## Results for films that contain oxygen: minimum direct gap and electron affinity

Entries: 17 films that contain oxygen. Columns: minimum direct gap and electron affinity, as calculated with HSE06@PBE in GPAW. Relaxation was done separately, with LDA, ahead of these calculations.

| crystal | crystal structure | film | minimum direct gap (eV) | electron affinity (eV) |
|---|---|---|---|---|
| GeO2(100) | rutile | 11.0 Å | 4.038 | 5.775 |
| HfSnO4(100) | Cmmm | 13.4 Å | 3.425 | 5.444 |
| In2O3(0001) | R-3c | 9.6 Å | 2.989 | 4.563 |
| Mg3Cd2O5(110) | – | 8 Å, Cd at the surface | 2.416 | 4.105 |
| SiO2(001) | P4_12_12 | 5.1 Å | 5.384 | 3.709 |
| Zr2TeSO2(100) | P2_1 | 11.6 Å | 2.349 | 3.670 |
| GaPO4(110) | C222_1 | 14.5 Å | 6.420 | 3.634 |
| NaNbO3(11-20) | R3c | 10.8 Å | 4.562 | 3.170 |
| TaAlO4(100) | I-4m2 | 7.6 Å | 5.303 | 3.112 |
| Si2N2O(010) | Cmc2_1 | 8.2 Å | 4.596 | 2.940 |
| Al2O3(100) | C2/m | 17.0 Å | 6.545 | 1.824 |
| ZrHfO4(100) | Pmmn | 7.1 Å | 5.466 | 1.484 |
| HfO2(100) | P4_2/nmc | 8.8 Å | 4.953 | 1.318 |
| Li2HfO3(100) | C2/m | 18.7 Å | 6.395 | 1.153 |
| LaYO3(11-20) | P-3m1 | 7.5 Å | 4.179 | 1.087 |
| CsKO(110) | half-Heusler | 9.3 Å | 2.357 | 1.033 |
| RbLiO(11-20) | P6_3/mmc | 6.8 Å | 2.254 | 0.902 |

- The electron affinity is largest for GeO2(100) and smallest for RbLiO(11-20), at 5.775 eV and 0.902 eV.
- In this set, the electron affinity does not follow the minimum direct gap in any clear way.
- GaPO4(110) (minimum direct gap 6.420 eV, electron affinity 3.634 eV) and Li2HfO3(100) (minimum direct gap 6.395 eV, electron affinity 1.153 eV) match in minimum direct gap but not in electron affinity.